The change in volume per atom and distance to the site's neighbours given below were computed for 13 point defects in crystals that contain zirconium at the PET-OMAD-S level, with UPET used for all runs.

| crystal | crystal structure | defect | change in volume (%) | mean distance to neighbours (Å) |
|---|---|---|---|---|
| ZrN | rock salt | 12.5% Li | -1.670 | 2.2891 |
| ZrSi2 | Cmcm | 25% Ge | 2.115 | 2.7227 |
| ZrTi5N6 | P-3m1 | 16.7% B | 3.368 | 2.2731 |
| Zr2Ga | I4/mcm | 25% Ge | -0.415 | 2.8085 |
| ZrNb3C4 | R-3m | 6.25% P | 2.707 | 2.4311 |
| Zr3HfN4 | P-3m1 | 5.56% Ti | -0.815 | 2.2173 |
| ZrNi2 | cubic Laves | Y-doped, cell of 24 atoms | 1.037 | 2.9226 |
| ZrNbSi2 | Pmc2_1 | 25% Sc | -0.245 | 2.6906 |
| ZrMoCS | P-6m2 | 12.5% P | 0.157 | 2.4404 |
| Zr2NbMoC4 | C2/m | N-doped, cell of 32 atoms | -0.066 | 2.3096 |
| ZrTi2N3 | P-3m1 | Mo-doped, cell of 24 atoms | -1.677 | 2.2197 |
| ZrTi2C | P6_3/mmc | 12.5% P | 2.240 | 2.2926 |
| Zr2AlN | P6_3/mmc | B-doped, cell of 32 atoms | 1.537 | 2.2966 |

The smallest distance to the site's neighbours is obtained for Zr3HfN4 with 5.56% Ti (2.2173 Å) and the largest distance to the site's neighbours for Y-doped ZrNi2 (2.9226 Å). In this set of crystals, change in volume per atom and distance to the site's neighbours do not appear to be related in any clear way. A mean distance to the site's neighbours of 2.2592 Å is obtained for the 5 crystals that contain nitrogen, compared with 2.5773 Å for the others.